Listed below are substitution energy and density of states near the Fermi level of 8 point defects in crystals that contain tellurium. Every value was calculated with PBEsol using SIESTA.

| crystal | crystal structure | defect | substitution energy (eV) | DOS within 0.4 eV of the Fermi level (states/eV per atom) |
|---|---|---|---|---|
| SnTe2 | Pa-3 | As-doped, cell of 24 atoms | 0.0 | 0.3 |
| CoTe2 | Pnnm | Zn-doped, cell of 24 atoms | 0.3 | 0.7 |
| GaInTe2 | R-3m | Pb-doped, cell of 28 atoms | 0.2 | 0.4 |
| InAuTe2 | R3m | Pt-doped, cell of 28 atoms | 0.0 | 0.2 |
| Sb2Te3 | C2/m | Sn-doped, cell of 30 atoms | -0.3 | 0.6 |
| GeSb2Te4 | R-3m | I-doped, cell of 28 atoms | -0.6 | 0.4 |
| AlAgTe2 | P3m1 | Zn-doped, cell of 36 atoms | -0.4 | 0.2 |
| Mn2CrTe3 | C2/m | Li-doped, cell of 24 atoms | -1.9 | 0.5 |

No clear link between the substitution energy and the density of states near the Fermi level can be seen here.

For these energies, the defects are neutral and the pure elements serve as the source and sink of atoms.